Crystals that contain aluminium, mean nearest-neighbour distance and minimum direct gap

This entry collects 10 crystals that contain aluminium. For each one I list the mean nearest-neighbour distance and minimum direct gap, calculated in VASP 6.6.1 at the PBE level.

| crystal | structure | mean nearest-neighbour distance (Å) | minimum direct gap (eV) |
|---|---|---|---|
| KScTaAlO6 | P4mm | 2.04 | 2.5 |
| Sc2AlBiO6 | R32 | 1.97 | 1.7 |
| Al5AsP4 | I-4m2 | 2.40 | 1.7 |
| LaLuAl2O6 | Pmma | 1.99 | 4.4 |
| Al4GaBN6 | Cm | 1.80 | 3.5 |
| Y2Sc2Al3N7 | R-3m | 2.20 | 1.3 |
| Al4GaAs2P3 | Imm2 | 2.40 | 1.5 |
| Sc3AlO6 | R3 | 1.99 | 4.4 |
| GaAl3N4 | P-43m | 1.91 | 3.3 |
| AlGa2As3 | R3 | 2.48 | 0.5 |

The mean nearest-neighbour distance of AlGa2As3, 2.48 Å, is the largest mean nearest-neighbour distance here, while that of Al4GaBN6, 1.80 Å, is the smallest mean nearest-neighbour distance. Where the mean nearest-neighbour distance is larger, the minimum direct gap is usually smaller. The rule is not strict. I note LaLuAl2O6 as an exception. Against GaAl3N4, it has the larger mean nearest-neighbour distance (1.99 Å against 1.91 Å), while its minimum direct gap is larger (4.4 eV against 3.3 eV).